# Lead-doped crystals that contain tin: change in volume per atom, substitution energy and distance to the site's neighbours

For 17 lead-doped crystals that contain tin I calculated the change in volume per atom, substitution energy and distance to the site's neighbours with r2SCAN, using the unnamed plane-wave code, and collected the results below.

| crystal | crystal structure | defect | change in volume (%) | substitution energy (eV) | mean distance to neighbours (Å) |
|---|---|---|---|---|---|
| InNi3Sn2 | P6/mmm | Pb-doped, cell of 36 atoms | 0.515 | 0.8 | 2.664 |
| Cu5Au3Sn8 | P2/m | Pb-doped, cell of 32 atoms | 0.707 | 0.2 | 2.870 |
| ZnSnAs2 | I-42d | Pb-doped, cell of 32 atoms | 0.661 | 0.6 | 2.702 |
| Cd2Sn2Sb3P | C2 | Pb-doped, cell of 32 atoms | 0.727 | 0.4 | 2.843 |
| SnSe | rock salt | Pb-doped, cell of 32 atoms | 0.514 | -0.5 | 3.046 |
| Cu2ZnSnS4 | I-42m | Pb-doped, cell of 32 atoms | 4.003 | 1.9 | 2.758 |
| GeSn | wurtzite | Pb-doped, cell of 36 atoms | 0.545 | 0.4 | 2.719 |
| Ti5Sn3 | P6_3/mcm | Pb-doped, cell of 32 atoms | 0.409 | 0.8 | 2.954 |
| CoSn2 | I4/mcm | Pb-doped, cell of 24 atoms | 0.935 | 0.5 | 3.171 |
| CuAuSn2 | P-6m2 | Pb-doped, cell of 32 atoms | 0.729 | 0.1 | 2.941 |
| PtSn2 | fluorite | Pb-doped, cell of 24 atoms | 0.795 | 0.3 | 2.903 |
| Mo3Sn | Pm-3n | Pb-doped, cell of 32 atoms | 0.430 | 1.4 | 2.876 |
| Ca2SnO4 | Pbam | Pb-doped, cell of 28 atoms | 1.477 | 2.6 | 2.199 |
| Zn2GeSnAs4 | I-4 | Pb-doped, cell of 40 atoms | 0.524 | 0.6 | 2.690 |
| Ba2SnO4 | I4/mmm | Pb-doped, cell of 35 atoms | 1.580 | 2.8 | 2.159 |
| CuSn2Sb3 | Cc | Pb-doped, cell of 36 atoms | 0.480 | 0.2 | 2.936 |
| Sr4SnO6 | R-3c | Pb-doped, cell of 44 atoms | 0.959 | 2.7 | 2.199 |

The highest substitution energy belongs to Pb-doped Ba2SnO4 (2.8 eV), the lowest to Pb-doped SnSe (-0.5 eV). Crystals with a larger distance to the site's neighbours mostly have a lower substitution energy, though not in every case. Pb-doped Ti5Sn3 and Pb-doped Cu5Au3Sn8 go against this. Pb-doped Ti5Sn3 has the larger distance to the site's neighbours of the two (2.954 Å against 2.870 Å), yet its substitution energy is higher: 0.8 eV against 0.2 eV. The same thing happens with Pb-doped CoSn2 and Pb-doped CuSn2Sb3. With 3.171 Å, Pb-doped CoSn2 has the larger distance to the site's neighbours (against 2.936 Å for Pb-doped CuSn2Sb3), but its substitution energy is higher: 0.5 eV against 0.2 eV. Splitting the table: 3 crystals contain oxygen, and their mean substitution energy is 2.7 eV, against 0.6 eV for the remaining ones. Pb-doped Cu2ZnSnS4 and Pb-doped GeSn have nearly the same distance to the site's neighbours (2.758 Å and 2.719 Å) but clearly different values of substitution energy: 1.9 eV and 0.4 eV. Defect energies are given for neutral defects, with atoms exchanged with the pure elements.